# Scandium-doped crystals: calculated substitution energy and density of states near the Fermi level

The table below lists the substitution energy and density of states near the Fermi level of 10 scandium-doped crystals, calculated with r2SCAN in VASP 6.6.1.

| crystal | crystal structure | defect | substitution energy (eV) | DOS within 0.4 eV of the Fermi level (states/eV per atom) |
|---|---|---|---|---|
| IrO2 | P4_2/mnm | Sc-doped, cell of 24 atoms | −6.697 | 0.472 |
| TaC | rock salt | Sc-doped, cell of 54 atoms | −1.311 | 0.280 |
| ZrNb2CN2 | Immm | Sc-doped, cell of 30 atoms | −0.580 | 0.346 |
| Y5Ir3 | P4/ncc | Sc-doped, cell of 32 atoms | −0.304 | 0.635 |
| Zr2CS | P6_3/mmc | Sc-doped, cell of 32 atoms | −0.125 | 0.208 |
| Ti7Nb3Si6 | P-62m | Sc-doped, cell of 32 atoms | −0.073 | 0.741 |
| ZrHf2Al | Pmm2 | Sc-doped, cell of 32 atoms | 0.057 | 0.881 |
| YIr2 | cubic Laves | Sc-doped, cell of 24 atoms | 0.258 | 0.730 |
| TiB | Pnma | Sc-doped, cell of 32 atoms | 1.155 | 0.501 |
| TaV2 | cubic Laves | Sc-doped, cell of 24 atoms | 1.719 | 1.494 |

Where substitution energy is higher, density of states near the Fermi level is usually higher too. Compare Sc-doped Zr2CS with Sc-doped IrO2. The substitution energy of Sc-doped Zr2CS is higher (−0.125 eV against −6.697 eV), yet its density of states near the Fermi level (0.208 states/eV per atom) is lower than that of Sc-doped IrO2 (0.472 states/eV per atom). The same break in the pattern appears for Sc-doped TiB and Sc-doped Ti7Nb3Si6. Sc-doped TiB's substitution energy is higher, at 1.155 eV against −0.073 eV, whereas Sc-doped TiB's density of states near the Fermi level is lower, at 0.501 states/eV per atom against 0.741 states/eV per atom. The highest density of states near the Fermi level in the table belongs to Sc-doped TaV2 (1.494 states/eV per atom), the lowest to Sc-doped Zr2CS (0.208 states/eV per atom). Each defect is neutral, and its energy is given for atoms exchanged with the pure elements.